Work function and density of states near the Fermi level for a set of films with (111) faces

Calculated work function and density of states near the Fermi level are given for 12 films with (111) faces. The calculations used PBE and were run in VASP. Structures were taken from a prior relaxation with PBEsol.

```json
[
  {"crystal": "Rb2SbCl6(111)", "crystal structure": "Fm-3m", "film": "17.5 Å", "work function (eV)": 5.179, "DOS within 0.2 eV of the Fermi level (states/eV per atom)": 0.37},
  {"crystal": "NiSi2(111)", "crystal structure": "fluorite", "film": "6.2 Å", "work function (eV)": 4.499, "DOS within 0.2 eV of the Fermi level (states/eV per atom)": 0.44},
  {"crystal": "CoSi2(111)", "crystal structure": "fluorite", "film": "12.3 Å", "work function (eV)": 4.993, "DOS within 0.2 eV of the Fermi level (states/eV per atom)": 0.52},
  {"crystal": "Mo(111)", "crystal structure": "bcc", "film": "8.1 Å", "work function (eV)": 4.010, "DOS within 0.2 eV of the Fermi level (states/eV per atom)": 0.72},
  {"crystal": "Fe3Ge(111)", "crystal structure": "Cu3Au type", "film": "4.1 Å", "work function (eV)": 4.694, "DOS within 0.2 eV of the Fermi level (states/eV per atom)": 1.03},
  {"crystal": "W(111)", "crystal structure": "Pm-3n", "film": "5.5 Å", "work function (eV)": 4.346, "DOS within 0.2 eV of the Fermi level (states/eV per atom)": 1.07},
  {"crystal": "FeRu(111)", "crystal structure": "–", "film": "8 Å, Ru at the surface", "work function (eV)": 5.027, "DOS within 0.2 eV of the Fermi level (states/eV per atom)": 1.15},
  {"crystal": "AlFe3(111)", "crystal structure": "Cu3Au type", "film": "6.2 Å", "work function (eV)": 4.856, "DOS within 0.2 eV of the Fermi level (states/eV per atom)": 1.17},
  {"crystal": "Mn3Ge(111)", "crystal structure": "Cu3Au type", "film": "10.4 Å", "work function (eV)": 4.560, "DOS within 0.2 eV of the Fermi level (states/eV per atom)": 1.21},
  {"crystal": "Ta(111)", "crystal structure": "bcc", "film": "8.5 Å", "work function (eV)": 3.774, "DOS within 0.2 eV of the Fermi level (states/eV per atom)": 1.25},
  {"crystal": "NbCo3(111)", "crystal structure": "Cu3Au type", "film": "6.2 Å", "work function (eV)": 4.874, "DOS within 0.2 eV of the Fermi level (states/eV per atom)": 1.73},
  {"crystal": "Mn2Ni3Pt3(111)", "crystal structure": "–", "film": "8 Å, Pt at the surface", "work function (eV)": 5.319, "DOS within 0.2 eV of the Fermi level (states/eV per atom)": 2.19}
]
```

Mn2Ni3Pt3(111) has the highest density of states near the Fermi level in this set (2.19 states/eV per atom). The lowest value is that of Rb2SbCl6(111) (0.37 states/eV per atom). The work function and the density of states near the Fermi level show no consistent trend with respect to each other here. With almost equal work functions, 4.499 eV for NiSi2(111) and 4.560 eV for Mn3Ge(111), the two crystals differ clearly in density of states near the Fermi level, at 0.44 states/eV per atom and 1.21 states/eV per atom.